### Calculated band gap and effective electron mass for crystals that contain cadmium

For 6 crystals that contain cadmium I calculated the band gap and effective electron mass with r2SCAN, using VASP. The results are in the table below. Structure relaxation was done earlier with PBEsol, and I kept those structures here. The mean atomic mass is not a calculated result. It follows from the formula.

```
crystal      structure  band gap (eV)  mean atomic mass (u)  electron mass (mₑ)
MgZn3Cd4Te8      I-4m2            1.5                 105.7                 0.1
MgCd2Se3          P3m1            1.6                  81.0                 0.1
Cd3SeS2           P31m            1.4                  80.1                 0.1
MgZnCd2Se4          Pm            1.7                  78.8                 0.1
ScInCdO4           R3m            1.7                  48.0                 0.3
Al2CdS4         spinel            3.0                  42.1                 0.4
```

- As a rule, the higher the mean atomic mass, the smaller the band gap, although the trend is not strict.
- One case against the trend: for MgZn3Cd4Te8 the mean atomic mass is 105.7 u and the band gap is 1.5 eV, for Cd3SeS2 the mean atomic mass is 80.1 u and the band gap is 1.4 eV. The higher mean atomic mass here comes with the larger band gap.
- The largest band gap in the table belongs to Al2CdS4 (3.0 eV), the smallest to Cd3SeS2 (1.4 eV).
- Mean band gap: 1.6 eV for the 3 crystals that contain selenium, 2.1 eV for all others.